Computed values of formation energy and maximum zone-centre phonon frequency without LO shift for crystals of space group I-4

Every value in the table below is a calculated one: the unnamed code was used with r2SCAN to obtain the formation energy and maximum zone-centre phonon frequency without LO shift of 12 crystals of space group I-4.

| crystal | formation energy (eV/atom) | max. phonon at Γ, no LO shift (cm⁻¹) |
|---|---|---|
| LiIn2AgS4 | -0.8745 | 350.7 |
| MgCdPb2Sb4 | -0.0677 | 254.6 |
| HfTiGe2O8 | -2.6294 | 808.8 |
| YV2AlO8 | -2.8644 | 861.1 |
| YV2GaO8 | -2.6568 | 857.1 |
| LiAgB2Se4 | -0.3970 | 591.6 |
| Zr2TiGeO8 | -3.1730 | 789.4 |
| GaCu2BSe4 | -0.3705 | 531.1 |
| ScPO4 | -3.0167 | 1102.9 |
| MgBeGe2As4 | -0.2664 | 474.8 |
| GaInAu2S4 | -0.4360 | 335.7 |
| AlCu2BS4 | -0.7169 | 603.9 |

Crystals with a higher formation energy tend to have a lower maximum zone-centre phonon frequency without LO shift, although the trend is not strict. Not every pair follows this pattern. Compare LiAgB2Se4 and LiIn2AgS4: LiAgB2Se4 has the higher formation energy, -0.3970 eV/atom to -0.8745 eV/atom, and still its maximum zone-centre phonon frequency without LO shift, 591.6 cm⁻¹, is higher than the 350.7 cm⁻¹ of LiIn2AgS4. We see a further exception when YV2AlO8 is compared with Zr2TiGeO8. Here YV2AlO8 has the higher formation energy, -2.8644 eV/atom against -3.1730 eV/atom for Zr2TiGeO8. Its maximum zone-centre phonon frequency without LO shift, however, is higher: 861.1 cm⁻¹ for YV2AlO8 and 789.4 cm⁻¹ for Zr2TiGeO8.